Calculated values of the mean nearest-neighbour distance and density are given below for 9 crystals of the CsCl type. They were obtained with PET-OMat-S, using UPET. The column of mean atomic masses is derived from the formulae and does not depend on the calculations.

| crystal | mean nearest-neighbour distance (Å) | mean atomic mass (u) | density (g/cm³) |
|---|---|---|---|
| CdO | 2.55 | 64 | 8.382 |
| AgRe | 2.74 | 147 | 15.461 |
| CrFe | 2.45 | 54 | 7.936 |
| TlCl | 3.38 | 120 | 6.722 |
| MnMo | 2.59 | 75 | 9.384 |
| ScZn | 2.90 | 55 | 4.856 |
| NaSr | 3.90 | 55 | 2.013 |
| NaPb | 3.34 | 115 | 6.656 |
| GdMg | 3.32 | 91 | 5.346 |

The mean nearest-neighbour distance tends to be smaller where the density is higher. The tendency does not hold for AgRe and CrFe. Here AgRe has the higher density (15.461 g/cm³, against 7.936 g/cm³ for CrFe), but its mean nearest-neighbour distance, 2.74 Å, is larger than the 2.45 Å found for CrFe. A similar exception is presented by TlCl relative to ScZn. The density of TlCl is higher (6.722 g/cm³ against 4.856 g/cm³), while its mean nearest-neighbour distance is larger, with 3.38 Å compared with 2.90 Å. At one end of the range lies NaSr, with a mean nearest-neighbour distance of 3.90 Å, and at the other end lies CrFe, with a mean nearest-neighbour distance of 2.45 Å.